## Values of electron affinity, ionisation energy and minimum direct gap for a set of films that contain aluminium

The table lists electron affinity, ionisation energy and minimum direct gap for 10 films that contain aluminium. I calculated every value with PBE, running SIESTA 5.4.2. These calculations start from structures that had already been relaxed with r2SCAN.

| crystal | crystal structure | film | electron affinity (eV) | ionisation energy (eV) | minimum direct gap (eV) |
|---|---|---|---|---|---|
| ScAlO3(11-20) | R-3 | 10.0 Å | 2.7 | 6.180 | 3.57 |
| Al2AsP(110) | Pmn2_1 | 3.4 Å | 2.9 | 5.565 | 2.67 |
| AlBN2(010) | Cm | 5.3 Å | 3.0 | 4.951 | 1.95 |
| Al4GaSb4As(010) | Cm | 4.3 Å | 3.5 | 5.019 | 1.59 |
| AlIn2SbAs2(010) | Imm2 | 4.3 Å | 3.5 | 4.595 | 1.11 |
| AlGaO3(010) | Cc | 8.4 Å | 3.9 | 7.015 | 3.18 |
| AlInP2(11-20) | R3m | 8.0 Å | 3.9 | 5.386 | 1.69 |
| AlGaIn4As6(010) | Cm | 6.3 Å | 4.2 | 4.808 | 0.80 |
| AlAs(110) | zinc blende | 10.0 Å | 4.4 | 5.225 | 1.30 |
| AlGa2Sb2As(11-20) | P3m1 | 6.4 Å | 4.5 | 4.751 | 0.42 |

The largest electron affinity belongs to AlGa2Sb2As(11-20) (4.5 eV), while ScAlO3(11-20) has the smallest (2.7 eV). Where the electron affinity is larger, the minimum direct gap tends to be smaller.

Against this, AlGaO3(010) has a larger electron affinity than AlBN2(010) (3.9 eV against 3.0 eV), while its minimum direct gap is larger: 3.18 eV against 1.95 eV. Averaged over the 4 crystals that contain gallium, the electron affinity comes to 4.0 eV. For the rest it is 3.4 eV.